Band gap, electron affinity and ionisation energy of films with (010) faces, calculated values

For 6 films with (010) faces, the band gap, electron affinity and ionisation energy given below were calculated at the PBE level using CP2K. Prior to these calculations, all structures were relaxed using LDA.

```
crystal,crystal structure,film,band gap (eV),electron affinity (eV),ionisation energy (eV)
LiSbSe2(010),Cm,11.2 Å,0.207,4.6,4.82
Ta2O5(010),Cmmm,19.4 Å,1.065,4.5,5.53
K2PtS2(010),Immm,6.9 Å,1.370,2.5,3.85
TiSiO4(010),Cmmm,6.2 Å,1.439,6.4,7.81
NbAlO4(010),Cmmm,12.9 Å,1.538,5.6,7.17
TiZnMoO6(010),Cm,3.7 Å,2.864,4.5,7.39
```

Among the crystals listed, TiZnMoO6(010) has the largest band gap (2.864 eV) and LiSbSe2(010) the smallest (0.207 eV). In general, the ionisation energy is higher where the band gap is larger, although the trend is not strict. The tendency does not hold for K2PtS2(010) and LiSbSe2(010). Although K2PtS2(010) has a larger band gap (1.370 eV, against 0.207 eV for LiSbSe2(010)), its ionisation energy of 3.85 eV is lower than the 4.82 eV of LiSbSe2(010).